Ionisation energy and minimum direct gap of films that contain oxygen

The following table covers 13 films that contain oxygen. Their ionisation energy and minimum direct gap are not measured values but results of revPBE calculations that I carried out with SIESTA 5.4.2. All structures had first been relaxed using PBE.

```
crystal	crystal structure	film	ionisation energy (eV)	minimum direct gap (eV)
Li2TaNbO6(11-20)	R-3	7.8 Å	6.617	2.7
Li2WGeO6(11-20)	R-3	7.6 Å	7.083	1.9
HfGeO4(001)	I4_1/a	5.3 Å	7.133	3.5
YVO4(001)	I4_1/a	11.3 Å	7.014	2.7
TiWO5(100)	Pmn2_1	3.8 Å	6.677	2.7
ZnSiO3(100)	C2/m	10.0 Å	6.234	1.7
HfO2(100)	P4_2/nmc	9.0 Å	4.792	3.4
La2O3(0001)	P-3m1	18.6 Å	5.260	4.1
NaBiO2(001)	C2/c	9.6 Å	4.233	1.9
LiTaO3(11-20)	R3c	5.2 Å	6.021	3.9
SrZrTiPbO6(100)	I-4	11.4 Å	5.546	2.6
NbAlO4(100)	C2/m	17.5 Å	7.424	3.2
ScAlMgO4(11-20)	R3m	4.9 Å	5.140	3.6
```

Among these crystals, the ionisation energy reaches its maximum of 7.424 eV for NbAlO4(100) and its minimum of 4.233 eV for NaBiO2(001). I find no clear connection between the ionisation energy and the minimum direct gap of these crystals. A similar ionisation energy need not mean a similar minimum direct gap. Li2WGeO6(11-20) and HfGeO4(001) have ionisation energies of 7.083 eV and 7.133 eV, but minimum direct gaps of 1.9 eV and 3.5 eV.